Table of mean nearest-neighbour distance, density of states near the Fermi level, density and degree of spin polarisation near the Fermi level: crystals of space group P6/mmm

For 8 crystals of space group P6/mmm, mean nearest-neighbour distance, density of states near the Fermi level, density and degree of spin polarisation near the Fermi level were calculated with r2SCAN in the unnamed code, and the table gives the results.

```
crystal	mean nearest-neighbour distance (Å)	DOS within 0.2 eV of the Fermi level (states/eV per atom)	density (g/cm³)	degree of spin polarisation (%)
TiGa2	2.62	0.70	6.672	51.7
MnB2	1.92	0.41	5.381	48.2
InFe	2.69	0.54	7.617	39.3
FeSb	2.71	0.58	7.783	39.0
Mn3CdGe2	2.55	0.42	6.701	34.0
ThFe2H2	2.04	0.53	9.434	30.9
Mn3Ge2Sn	2.54	0.42	7.338	22.4
FeSn	2.68	0.48	7.894	2.2
```

- Of all entries, TiGa2 has the highest degree of spin polarisation near the Fermi level (51.7 %) and FeSn the lowest (2.2 %).
- A higher density tends to go with a lower degree of spin polarisation near the Fermi level, with some exceptions.
- InFe and Mn3CdGe2 go against this tendency. The density of InFe is 7.617 g/cm³ and that of Mn3CdGe2 is 6.701 g/cm³, but the degree of spin polarisation near the Fermi level of InFe, 39.3 %, is higher than that of Mn3CdGe2, 34.0 %.
- With density 7.783 g/cm³ for FeSb and 7.894 g/cm³ for FeSn, the two are close, yet their degrees of spin polarisation near the Fermi level differ clearly: 39.0 % against 2.2 %.